**Calculated density and minimum direct gap for crystals that contain nitrogen**

We calculated the density and minimum direct gap of 7 crystals that contain nitrogen with revPBE+D3(BJ). The calculations were run in SIESTA 5.4.2, and the results are collected in the table below.

```
crystal           density (g/cm³)  minimum direct gap (eV)
Li2PNO2 (Cmc2_1)             2.67                     6.10
ZnSiN2 (P3m1)                4.86                     0.93
ZnSiN2 (Pna2_1)              4.92                     3.97
Ge3N4 (I-43d)                5.67                     1.80
ZnGeN2 (Pna2_1)              5.97                     1.96
GaInN2 (R3m)                 6.40                     0.25
ZnSnN2 (Pna2_1)              6.41                     0.34
```

As a rule, crystals with a larger minimum direct gap have a lower density, though the tendency is not strict. ZnGeN2 and ZnSiN2 (P3m1) show an exception. The minimum direct gap is larger for ZnGeN2 (1.96 eV, against 0.93 eV for ZnSiN2 (P3m1)), yet the density of ZnGeN2 is higher: 5.97 g/cm³ against 4.86 g/cm³. The highest density in the table belongs to ZnSnN2 (6.41 g/cm³). The lowest density belongs to Li2PNO2 (2.67 g/cm³).